The 11 crystals that contain magnesium in the table below were treated with N12 in VASP, and their calculated volume per atom and minimum direct gap are listed.

```
crystal	volume per atom (Å³)	minimum direct gap (eV)
MgGeSb2 (I-42d)	30.91	0.26
MgAg2GeSe4 (I-42m)	25.50	0.28
MgCu2GeSe4 (I-42m)	22.37	0.31
BaMg2Sb2 (P-3m1)	31.37	1.31
MgZn5Te6 (Pmm2)	28.98	1.41
Li2MgGeSe4 (I-42m)	23.67	1.75
BaMg2P2 (P-3m1)	23.84	1.77
MgHgS2 (R-3m)	23.62	2.12
MgZnS2 (R-3m)	22.23	2.43
Mg2PN3 (Cmc2_1)	10.48	4.64
MgSiO3 (R3c)	8.18	6.10
```

At 31.37 Å³, the volume per atom of BaMg2Sb2 is the largest in the set. The smallest value, 8.18 Å³, belongs to MgSiO3. In general, the minimum direct gap tends to be smaller where the volume per atom is larger. The comparison of BaMg2P2 with MgCu2GeSe4 runs counter to this trend. Although BaMg2P2 has the larger volume per atom of the two (23.84 Å³ against 22.37 Å³), its minimum direct gap is larger (1.77 eV against 0.31 eV). BaMg2Sb2 also departs from the trend when compared with MgAg2GeSe4, as it combines a larger volume per atom (31.37 Å³ versus 25.50 Å³) with a larger minimum direct gap (1.31 eV versus 0.28 eV).

Calculations of this kind do not show whether all of these crystals can be made, and some of them exist only on paper.